Elemental crystals: density of states near the Fermi level, volume per atom and density

The table below lists the density of states near the Fermi level, volume per atom and density of 9 elemental crystals, all of which were calculated with PBE in Quantum ESPRESSO.

\begin{tabular}{lrrr}
\hline
crystal & DOS within 0.2 eV of the Fermi level (states/eV per atom) & volume per atom (Å³) & density (g/cm³) \\
\hline
Os (hcp) & 0.6 & 14.254 & 22.2 \\
Ru (bcc) & 2.1 & 14.261 & 11.8 \\
Ir (bcc) & 1.5 & 15.069 & 21.2 \\
Pd (bcc) & 1.3 & 15.486 & 11.4 \\
Al (I4\_1/amd) & 0.5 & 19.120 & 2.3 \\
Cd (fcc) & 0.4 & 22.967 & 8.1 \\
Sb (hcp) & 0.7 & 27.487 & 7.4 \\
La (I4/mmm) & 2.2 & 37.151 & 6.2 \\
Rb (P1) & 0.9 & 91.067 & 1.6 \\
\hline
\end{tabular}

There is a tendency in the table for a higher density to go together with a smaller volume per atom, even if not every crystal fits it. Not all crystals fit this pattern, as the case of Sb and Al shows: the density of Sb is higher (7.4 g/cm³ against 2.3 g/cm³), while its volume per atom is larger (27.487 Å³ against 19.120 Å³). Since Sb has heavier atoms on average than Al (121.76 u against 26.98 u), it ends up denser despite its larger volume per atom. Density being mean atomic mass over volume per atom, this difference in mass accounts for the result. The two ends of the range of volume per atom are Rb, with the largest volume per atom of 91.067 Å³, and Os, with the smallest volume per atom of 14.254 Å³.